For 6 crystals that contain iodine, I calculated the minimum direct gaps with LDA as implemented in SIESTA 5.4.2. The results are collected in the following table. The structures used here are those obtained from an earlier relaxation with PBEsol. The mean atomic mass follows from the formula alone and is not a result of the calculations. These calculations do not show whether all of these crystals can be made. Some of them exist only on paper.

| crystal | minimum direct gap (eV) | mean atomic mass (u) |
|---|---|---|
| K2TeI3Cl3 (R3m) | 1.842 | 77 |
| Cs2Ni3P2I2 (Fmm2) | 1.272 | 84 |
| Rb2TeI3Cl3 (R3m) | 1.884 | 87 |
| Cs2TeI3Cl3 (R3m) | 1.954 | 98 |
| AgI (rock salt) | 2.571 | 117 |
| Cs6I4O (R-3c) | 2.063 | 120 |

The smallest minimum direct gap in this set is that of Cs2Ni3P2I2 (1.272 eV), and the largest is that of AgI (2.571 eV). There is a general tendency for the mean atomic mass to be higher when the minimum direct gap is larger. The tendency does not hold for K2TeI3Cl3 and Cs2Ni3P2I2. The minimum direct gap of K2TeI3Cl3 is larger (1.842 eV, against 1.272 eV for Cs2Ni3P2I2). Its mean atomic mass is lower (77 u, against 84 u).